For 13 films that contain mercury, the mean nearest-neighbour distance and work function were calculated with PBEsol using Quantum ESPRESSO, and the results are given below.

```
crystal            crystal structure                     film  mean nearest-neighbour distance (Å)  work function (eV)
InHg2(100)                    I4/mmm                    7.3 Å                               3.0349                4.15
Na2HgSn(110)                   F-43m                    5.1 Å                               2.9683                2.68
Cu2Au3Hg3(111)                     –   9 Å, Hg at the surface                               2.7242                4.50
CaHgSb(10-10)                  P-62m                   13.8 Å                               3.0216                3.32
ZnCu2Hg(110)                    Pmmm                    4.3 Å                               2.5831                4.50
Hg3TeS2(110)                       –  12 Å, Te at the surface                               2.5323                4.63
Ca3MgHg(100)                       –   8 Å, Mg at the surface                               3.1486                3.06
Nb3Hg2(001)                        –   8 Å, Hg at the surface                               2.8589                4.65
In2Hg(100)                    I4/mmm                    3.4 Å                               2.9554                4.16
Ca3Hg2(100)                        –   8 Å, Hg at the surface                               3.0856                3.06
Ca3AgHg(100)                       –   8 Å, Ag at the surface                               3.0007                2.94
Mg5Zn3Hg2O10(001)                  –  11 Å, Hg at the surface                               2.0941                3.60
Hg2P3Cl(001)                    C2/c                   15.0 Å                               2.3825                5.36
```

In this table, the work function tends to fall as the mean nearest-neighbour distance rises. Nb3Hg2(001) has a larger mean nearest-neighbour distance than Mg5Zn3Hg2O10(001) (2.8589 Å against 2.0941 Å), yet its work function is larger: 4.65 eV against 3.60 eV. InHg2(100) and Ca3AgHg(100) have nearly the same mean nearest-neighbour distance, 3.0349 Å and 3.0007 Å, but clearly different work function: 4.15 eV against 2.94 eV. The largest work function in the table belongs to Hg2P3Cl(001) (5.36 eV), the smallest to Na2HgSn(110) (2.68 eV). Averaged over the 4 crystals that contain calcium, the work function is 3.09 eV, compared with 4.25 eV for the rest.